### Calculated gap between filled and empty levels, change in volume per atom, maximum atomic spin moment and distance to the site's neighbours of point defects in crystals that contain silicon

The table below gives the gap between filled and empty levels, change in volume per atom, maximum atomic spin moment and distance to the site's neighbours of 11 point defects in crystals that contain silicon. All values were calculated with PBE in VASP.

| crystal | crystal structure | defect | gap between filled and empty levels (eV) | change in volume (%) | max. spin moment of an atom (μB) | mean distance to neighbours (Å) |
|---|---|---|---|---|---|---|
| Si3SnO8 | C2/m | 6.25% N | 1.08 | 0.79 | 0.57 | 1.910 |
| Si2GeO6 | C2 | 16.7% N | 0.77 | 2.29 | 0.57 | 1.777 |
| SiO2 | P3_221 | Sb-doped, cell of 27 atoms | 0.61 | 5.78 | 0.21 | 1.990 |
| Li2Si2O5 | Ccc2 | V-doped, cell of 36 atoms | 0.59 | 2.06 | 0.93 | 1.798 |
| Si3Ge3N8 | Pm | 12.5% C | 0.17 | 2.77 | 0.35 | 1.836 |
| Si2PbN4 | I-42d | In-doped, cell of 28 atoms | 0.00 | −0.59 | 0.06 | 2.122 |
| TiSiO4 | F-43m | 25% Al | 0.00 | 2.86 | 0.08 | 1.756 |
| Si3GeO8 | Immm | Sb-doped, cell of 48 atoms | 0.00 | 2.99 | 0.29 | 2.047 |
| MgSiO3 | C2/m | Li-doped, cell of 30 atoms | 0.00 | 0.31 | 0.15 | 2.147 |
| Zr2SiSnO8 | I-4m2 | Ga-doped, cell of 48 atoms | 0.00 | 1.37 | 0.09 | 1.852 |
| HfSiC2 | P3m1 | P-doped, cell of 32 atoms | 0.00 | 3.10 | 0.12 | 2.170 |

The maximum atomic spin moment ranges from 0.06 μB for In-doped Si2PbN4 to 0.93 μB for V-doped Li2Si2O5. On the whole, a larger maximum atomic spin moment goes together with a larger gap between filled and empty levels in this table. The tendency does not hold for Si3Ge3N8 with 12.5% C and Sb-doped SiO2. With 0.35 μB against 0.21 μB, Si3Ge3N8 with 12.5% C has the larger maximum atomic spin moment, but with 0.17 eV against 0.61 eV, its gap between filled and empty levels is smaller.